For 13 crystals that contain tellurium, the band gaps were calculated with PBE+D4 in CP2K 2026.2. The results are listed in the table below. The structures were not relaxed with the method used here but were obtained earlier with PBE+D3(BJ). The mean atomic masses are determined by the formulas, not by the calculations.

| crystal | structure | mean atomic mass (u) | band gap (eV) |
|---|---|---|---|
| In2BiSbTe6 | R3m | 133 | 0.000 |
| GaTlTeSe | P3m1 | 120 | 0.000 |
| Sb2Te2Se | R3m | 116 | 0.183 |
| As8Te9 | R-3m | 103 | 0.000 |
| GaTe | C2/m | 99 | 0.781 |
| In4TeSe2S | Cm | 97 | 0.212 |
| Al2In2Te3Se3 | Pm | 90 | 0.000 |
| Ga2TeSe | P3m1 | 87 | 0.155 |
| Ga4Te2SeS | P3m1 | 81 | 0.438 |
| Ga4TeSe3 | P3m1 | 80 | 0.408 |
| GaTeCl | Pnnm | 78 | 2.113 |
| Ga4TeSe2S | P2/m | 75 | 0.715 |
| Al4Te2SeS | P3m1 | 59 | 0.949 |

There is a general tendency for the mean atomic mass to be lower where the band gap is larger. The tendency does not hold for Sb2Te2Se and Al2In2Te3Se3. The band gap of Sb2Te2Se, 0.183 eV, is larger than that of Al2In2Te3Se3, 0.000 eV, but its mean atomic mass, 116 u, is higher than the 90 u of Al2In2Te3Se3. Another exception is GaTe. Its band gap of 0.781 eV is larger than the 0.155 eV of Ga2TeSe, yet its mean atomic mass, 99 u, is higher than that of Ga2TeSe (87 u).